Each of the 11 films that contain arsenic below appears with its ionisation energy, electron affinity and minimum direct gap. The values come from calculations with vdW-DF-C09 in SIESTA 5.4.2. All calculations start from structures that PBEsol had already relaxed.

<table>
<tr><th>crystal</th><th>crystal structure</th><th>film</th><th>ionisation energy (eV)</th><th>electron affinity (eV)</th><th>minimum direct gap (eV)</th></tr>
<tr><td>GaAs(11-20)</td><td>wurtzite</td><td>4.0 Å</td><td>5.4</td><td>3.64</td><td>1.795</td></tr>
<tr><td>GaIn2AsP2(010)</td><td>Imm2</td><td>6.1 Å</td><td>4.8</td><td>4.39</td><td>0.898</td></tr>
<tr><td>Li6SbAs(10-10)</td><td>R-3m</td><td>6.5 Å</td><td>3.2</td><td>2.61</td><td>0.573</td></tr>
<tr><td>AlGa3AsP3(11-20)</td><td>R3m</td><td>9.7 Å</td><td>5.2</td><td>4.37</td><td>1.331</td></tr>
<tr><td>Ga2AsP(110)</td><td>–</td><td>8 Å, As at the surface</td><td>5.0</td><td>4.03</td><td>1.632</td></tr>
<tr><td>InBAsP(11-20)</td><td>P3m1</td><td>3.7 Å</td><td>5.4</td><td>4.29</td><td>1.139</td></tr>
<tr><td>ZnSiBiAs(11-20)</td><td>R3m</td><td>4.2 Å</td><td>4.9</td><td>4.09</td><td>0.784</td></tr>
<tr><td>GaIn2As3(010)</td><td>Cc</td><td>6.3 Å</td><td>5.0</td><td>4.66</td><td>0.749</td></tr>
<tr><td>Ga3AsP2(100)</td><td>I-4m2</td><td>7.8 Å</td><td>5.1</td><td>4.05</td><td>1.540</td></tr>
<tr><td>AlGa2SbAs2(100)</td><td>Pmn2_1</td><td>8.2 Å</td><td>4.9</td><td>3.98</td><td>1.081</td></tr>
<tr><td>Al3Ga2AsP4(11-20)</td><td>R3m</td><td>3.9 Å</td><td>5.6</td><td>3.64</td><td>2.171</td></tr>
</table>

Crystals with a higher ionisation energy tend to have a larger minimum direct gap as well. Compare InBAsP(11-20) with Ga2AsP(110): the ionisation energy of InBAsP(11-20), 5.4 eV, exceeds that of Ga2AsP(110), 5.0 eV, yet the minimum direct gap of InBAsP(11-20), 1.139 eV, is smaller than the 1.632 eV of Ga2AsP(110). A further exception involves GaIn2As3(010) and GaIn2AsP2(010). The ionisation energy of GaIn2As3(010) is higher than that of GaIn2AsP2(010) (5.0 eV versus 4.8 eV), but the minimum direct gap of GaIn2As3(010), at 0.749 eV, is smaller than the 0.898 eV of GaIn2AsP2(010). Al3Ga2AsP4(11-20) has the largest minimum direct gap in the table, 2.171 eV, and Li6SbAs(10-10) the smallest, 0.573 eV.